Calculated density and volume per atom for crystals of space group F-43m that contain selenium

With PBE in VASP 6.6.1, the density and volume per atom were calculated for 15 crystals of space group F-43m that contain selenium. The results are listed in the table. The mean atomic mass is fixed by the formula. It is not obtained from the calculations.

```json
[
  {"crystal": "ZnBe4Se", "density (g/cm³)": 4.357, "volume per atom (Å³)": 11.5, "mean atomic mass (u)": 30},
  {"crystal": "Be2SeO4", "density (g/cm³)": 2.878, "volume per atom (Å³)": 13.3, "mean atomic mass (u)": 23},
  {"crystal": "Be4Se3", "density (g/cm³)": 3.857, "volume per atom (Å³)": 16.8, "mean atomic mass (u)": 39},
  {"crystal": "HfNbSe4", "density (g/cm³)": 8.094, "volume per atom (Å³)": 20.1, "mean atomic mass (u)": 98},
  {"crystal": "NbSnSe4", "density (g/cm³)": 6.822, "volume per atom (Å³)": 21.4, "mean atomic mass (u)": 88},
  {"crystal": "BeSe5", "density (g/cm³)": 5.182, "volume per atom (Å³)": 21.6, "mean atomic mass (u)": 67},
  {"crystal": "YNbSe4", "density (g/cm³)": 6.230, "volume per atom (Å³)": 22.1, "mean atomic mass (u)": 83},
  {"crystal": "LaPSe4", "density (g/cm³)": 6.018, "volume per atom (Å³)": 22.3, "mean atomic mass (u)": 81},
  {"crystal": "Nb4GaSe8", "density (g/cm³)": 6.079, "volume per atom (Å³)": 22.6, "mean atomic mass (u)": 83},
  {"crystal": "ZrWSe3", "density (g/cm³)": 6.910, "volume per atom (Å³)": 24.6, "mean atomic mass (u)": 102},
  {"crystal": "Mg2Se", "density (g/cm³)": 2.754, "volume per atom (Å³)": 25.6, "mean atomic mass (u)": 43},
  {"crystal": "MgSb4Se", "density (g/cm³)": 5.829, "volume per atom (Å³)": 28.0, "mean atomic mass (u)": 98},
  {"crystal": "Sb5Se", "density (g/cm³)": 6.771, "volume per atom (Å³)": 28.1, "mean atomic mass (u)": 115},
  {"crystal": "Pd3PtSe4", "density (g/cm³)": 4.327, "volume per atom (Å³)": 39.8, "mean atomic mass (u)": 104},
  {"crystal": "Sb2Se3", "density (g/cm³)": 3.558, "volume per atom (Å³)": 44.8, "mean atomic mass (u)": 96}
]
```

On the whole, the mean atomic mass is higher in crystals whose volume per atom is larger. The trend is not without exceptions. Against this tendency, the mean atomic mass of Mg2Se (43 u) is lower than that of HfNbSe4 (98 u), although Mg2Se has a larger volume per atom (25.6 Å³ against 20.1 Å³). If only the 3 crystals that contain antimony are taken, the mean volume per atom is 33.6 Å³. For the others, the mean is 21.8 Å³. The volume per atom ranges from 11.5 Å³ for ZnBe4Se to 44.8 Å³ for Sb2Se3.